The following table contains the effective electron mass, effective hole mass and electronic permittivity of 6 crystals that contain oxygen. All values are calculated, using r2SCAN in the unnamed plane-wave code.

| crystal | structure | electron mass (mₑ) | hole mass (mₑ) | electronic relative permittivity |
|---|---|---|---|---|
| ScNbO4 | I4_1/a | 1.8 | 1.86 | 5.172 |
| HfO2 | Pca2_1 | 2.0 | 1.96 | 4.701 |
| Pb2TeO5 | C2/m | 0.6 | 1.48 | 4.444 |
| Na2BiSbO4 | C2 | 0.4 | 1.11 | 4.439 |
| Pb4TeSO10 | Cm | 0.6 | 1.73 | 4.128 |
| Mg2AlGa3O8 | Cm | 0.3 | 2.20 | 3.404 |

The highest electronic permittivity in the table belongs to ScNbO4, at 5.172. The lowest belongs to Mg2AlGa3O8, at 3.404. In most cases, a crystal with a larger effective electron mass also has a higher electronic permittivity. The tendency does not hold for HfO2 and ScNbO4. Although the effective electron mass of HfO2 is larger (2.0 mₑ, compared with 1.8 mₑ), its electronic permittivity of 4.701 is lower than the 5.172 of ScNbO4.